The following table reports calculated values of the maximum zone-centre phonon frequency without LO shift, effective electron mass, formation energy and lattice parameter a for 6 crystals of space group P312, obtained at the PBE level in GPAW 26.7.0.

```
crystal   max. phonon at Γ, no LO shift (cm⁻¹)  electron mass (mₑ)  formation energy (eV/atom)  a (Å)
BaMoGeO6                                   731               0.801                       -2.13   5.19
LaTiBiO6                                   614               0.607                       -2.31   5.40
CaMoGeO6                                   732               0.795                       -2.11   5.11
SrMoGeO6                                   732               0.808                       -2.13   5.15
NbGeAsO6                                   697               0.600                       -1.62   5.15
SrNbAsO6                                   708               0.659                       -2.25   5.18
```

At one end of the range of effective electron masses stands SrMoGeO6 with 0.808 mₑ, at the other NbGeAsO6 with 0.600 mₑ. In most of these crystals a higher maximum zone-centre phonon frequency without LO shift is matched by a larger effective electron mass, although this holds as a tendency rather than a rule.

A counterexample is provided by CaMoGeO6, whose maximum zone-centre phonon frequency without LO shift is higher than that of BaMoGeO6 (732 cm⁻¹ against 731 cm⁻¹) while its effective electron mass is smaller (0.795 mₑ against 0.801 mₑ). No monotonic trend in the effective electron mass appears along CaMoGeO6 0.795 mₑ, SrMoGeO6 0.808 mₑ, BaMoGeO6 0.801 mₑ, a series in which only one element moves down its group.